Crystals that contain germanium: calculated density and density of states near the Fermi level

I calculated the density and density of states near the Fermi level of 18 crystals that contain germanium with r2SCAN, using the unnamed code, and collect the results in the table below.

| crystal | density (g/cm³) | DOS within 0.2 eV of the Fermi level (states/eV per atom) |
|---|---|---|
| Hf3Ge2 (P4/mbm) | 12.1 | 0.598 |
| ScAgGe (P-62m) | 6.8 | 0.157 |
| SiGe4C3 (Pmm2) | 5.1 | 0.115 |
| MnNi2Ge (Heusler) | 8.5 | 0.544 |
| Si4Ge4PbC (Imm2) | 5.0 | 0.131 |
| TiVGe4 (F222) | 7.1 | 0.424 |
| Ti2Pd3WGe3 (Amm2) | 9.8 | 0.680 |
| Pd2Ru2SiGe (P-6m2) | 10.3 | 0.652 |
| Si4Ge2SnC3 (P3m1) | 4.7 | 0.169 |
| Cr3Ge2 (P-6m2) | 7.3 | 0.621 |
| Ta2Si3Ge3C2 (R3m) | 7.2 | 0.469 |
| ZnCo6GeC2 (P4/mmm) | 8.5 | 0.599 |
| TiMoGe (I4/mmm) | 7.5 | 0.617 |
| Si2GeSn2 (Imm2) | 4.7 | 0.037 |
| CdAu2GeTe4 (I-42m) | 7.1 | 0.071 |
| Nb2GeSn (P-6m2) | 6.0 | 0.725 |
| GeSn (F222) | 6.9 | 0.412 |
| LaGeSn (I-4m2) | 6.7 | 0.388 |

In this set, the density of states near the Fermi level is highest for Nb2GeSn and lowest for Si2GeSn2, at 0.725 states/eV per atom and 0.037 states/eV per atom respectively. Crystals with a higher density of states near the Fermi level tend to have a higher density as well, although the trend is not strict. An exception is Nb2GeSn: its density of states near the Fermi level of 0.725 states/eV per atom is higher than that of MnNi2Ge (0.544 states/eV per atom), but its density is lower, 6.0 g/cm³ compared with 8.5 g/cm³. Splitting the table, the 6 crystals that contain silicon average 0.262 states/eV per atom in density of states near the Fermi level, while the others average 0.486 states/eV per atom. Although the density of states near the Fermi level is almost equal for Hf3Ge2 (0.598 states/eV per atom) and ZnCo6GeC2 (0.599 states/eV per atom), the density is 12.1 g/cm³ for the former and 8.5 g/cm³ for the latter.